Here we have 12 point defects in crystals that contain palladium. Their change in volume per atom, maximum atomic spin moment and distance to the site's neighbours were computed with PBEsol, using the unnamed code.

```json
[
  {"crystal": "MnPd", "crystal structure": "CsCl type", "defect": "Co-doped, cell of 32 atoms", "change in volume (%)": -1.419, "max. spin moment of an atom (μB)": 3.823, "mean distance to neighbours (Å)": 2.542},
  {"crystal": "MnPd2", "crystal structure": "Pnma", "defect": "Cr-doped, cell of 24 atoms", "change in volume (%)": -0.144, "max. spin moment of an atom (μB)": 3.755, "mean distance to neighbours (Å)": 2.713},
  {"crystal": "MnFe2Ni5Pd4", "crystal structure": "Pmm2", "defect": "5% Co", "change in volume (%)": -0.019, "max. spin moment of an atom (μB)": 3.425, "mean distance to neighbours (Å)": 2.554},
  {"crystal": "Co4Pd3", "crystal structure": "C2/m", "defect": "6.67% Cu", "change in volume (%)": -0.752, "max. spin moment of an atom (μB)": 1.848, "mean distance to neighbours (Å)": 2.623},
  {"crystal": "PdPt2", "crystal structure": "I4/mmm", "defect": "Ni-doped, cell of 27 atoms", "change in volume (%)": -0.921, "max. spin moment of an atom (μB)": 0.785, "mean distance to neighbours (Å)": 2.719},
  {"crystal": "BaLa2PdO5", "crystal structure": "P4/mbm", "defect": "Cl-doped, cell of 36 atoms", "change in volume (%)": 3.367, "max. spin moment of an atom (μB)": 0.552, "mean distance to neighbours (Å)": 2.292},
  {"crystal": "Cd3Pd", "crystal structure": "Cu3Au type", "defect": "Fe-doped, cell of 32 atoms", "change in volume (%)": -0.256, "max. spin moment of an atom (μB)": 2.581, "mean distance to neighbours (Å)": 2.926},
  {"crystal": "FePd3", "crystal structure": "Cu3Au type", "defect": "12.5% Ni", "change in volume (%)": -0.402, "max. spin moment of an atom (μB)": 3.310, "mean distance to neighbours (Å)": 2.704},
  {"crystal": "PdPt4", "crystal structure": "C2/m", "defect": "3.57% Ni, +0.5% biaxial strain in the (001) plane", "change in volume (%)": -0.531, "max. spin moment of an atom (μB)": 0.766, "mean distance to neighbours (Å)": 2.726},
  {"crystal": "InPd", "crystal structure": "CsCl type", "defect": "Fe-doped, cell of 32 atoms", "change in volume (%)": -1.344, "max. spin moment of an atom (μB)": 3.118, "mean distance to neighbours (Å)": 2.740},
  {"crystal": "Fe3Ni4Pd3Pt2", "crystal structure": "P2/m", "defect": "Au-doped, cell of 24 atoms", "change in volume (%)": 0.545, "max. spin moment of an atom (μB)": 3.092, "mean distance to neighbours (Å)": 2.654},
  {"crystal": "LiMnPd2", "crystal structure": "Heusler", "defect": "Bi-doped, cell of 32 atoms", "change in volume (%)": 3.372, "max. spin moment of an atom (μB)": 3.821, "mean distance to neighbours (Å)": 2.733}
]
```

In this table, the change in volume per atom and the distance to the site's neighbours show no clear relation to each other. Of all entries, Fe-doped Cd3Pd has the largest distance to the site's neighbours, at 2.926 Å, and Cl-doped BaLa2PdO5 the smallest, at 2.292 Å.